Crystals of space group Imm2 that contain oxygen: mean nearest-neighbour distance and shear modulus

The 14 crystals of space group Imm2 that contain oxygen in the table below were treated with SevenNet-0 in SevenNet 0.13.0, and their calculated mean nearest-neighbour distance and shear modulus are listed.

| crystal | mean nearest-neighbour distance (Å) | shear modulus (GPa) |
|---|---|---|
| Sr2Ca2Bi2O | 2.832 | 13 |
| BaRu2SnO6 | 2.087 | 38 |
| Si3SnO8 | 1.802 | 130 |
| AlGaCu2O4 | 1.897 | 57 |
| TiRuGe2O8 | 1.918 | 89 |
| TiNbO4 | 1.917 | 15 |
| Mg4Cd3O7 | 2.048 | 33 |
| Sr2Ca2As2O | 2.666 | 19 |
| Li4Ag4SO3 | 2.070 | 10 |
| ZrHfSiGeO8 | 1.880 | 107 |
| Mg2Zn2CdO5 | 2.018 | 37 |
| Li4Ag4S3O | 2.229 | 8 |
| YNbO4 | 1.971 | 16 |
| Nb2VSnO8 | 2.013 | 59 |

The mean nearest-neighbour distance broadly decreases as the shear modulus increases across the table. The comparison of BaRu2SnO6 with TiNbO4 runs counter to this trend. Although BaRu2SnO6 has the higher shear modulus of the two (38 GPa against 15 GPa), its mean nearest-neighbour distance is larger (2.087 Å against 1.917 Å). The largest mean nearest-neighbour distance in the table is that of Sr2Ca2Bi2O (2.832 Å), and the smallest is that of Si3SnO8 (1.802 Å).